The table below lists the density and volume per atom of 19 crystals of four elements, all calculated with MACE-MPA-0 in MACE.

| crystal | density (g/cm³) | volume per atom (Å³) |
|---|---|---|
| Li2Mg2CO (R3m) | 2.188 | 11.45 |
| Cs2AgSbCl6 (Fm-3m) | 3.631 | 32.39 |
| SrCaTi2O6 (R3) | 4.090 | 12.97 |
| LaMgPO (R-3m) | 4.452 | 19.60 |
| NaLiNb2Se6 (R32) | 4.726 | 24.23 |
| AlGaIn2As4 (Pmm2) | 4.892 | 26.56 |
| NdAl2BO6 (R32) | 5.029 | 10.07 |
| Ga3In4BN8 (Pm) | 6.372 | 12.89 |
| NaLiTa2O6 (Amm2) | 6.392 | 12.67 |
| TaAlGe2O6 (Fm-3m) | 6.424 | 11.61 |
| Sr2TaFeO6 (P4/mmm) | 6.425 | 13.13 |
| Sr2ZnOsO6 (Fm-3m) | 6.766 | 12.93 |
| La3Al2BiO9 (P4/mmm) | 6.952 | 13.12 |
| La2CoSnO6 (Fm-3m) | 7.022 | 13.04 |
| Hf2TiGeO8 (Pmmm) | 7.301 | 11.48 |
| SrBiNO2 (I4/mcm) | 7.358 | 15.46 |
| HfNb3Si2Ge2 (Pm) | 8.295 | 16.48 |
| Hf2Ti2VN5 (Imm2) | 9.163 | 10.40 |
| TaNb2W3C5 (Cm) | 12.466 | 11.85 |

Of the crystals in the table, TaNb2W3C5 has the highest density, at 12.466 g/cm³, and Li2Mg2CO has the lowest, at 2.188 g/cm³. There is no clear link between the volume per atom and the density among these crystals. The density of a crystal is its mean atomic mass divided by its volume per atom. With the mass in u and the volume in Å³, multiplying by 1.6605 gives the density in g/cm³. Two crystals can share nearly the same volume per atom and still differ in density: Li2Mg2CO has 11.45 Å³ and 2.188 g/cm³, while TaAlGe2O6 has 11.61 Å³ and 6.424 g/cm³. Averaged over the 3 crystals that contain niobium, the density is 8.496 g/cm³, compared with 5.904 g/cm³ for the remaining crystals.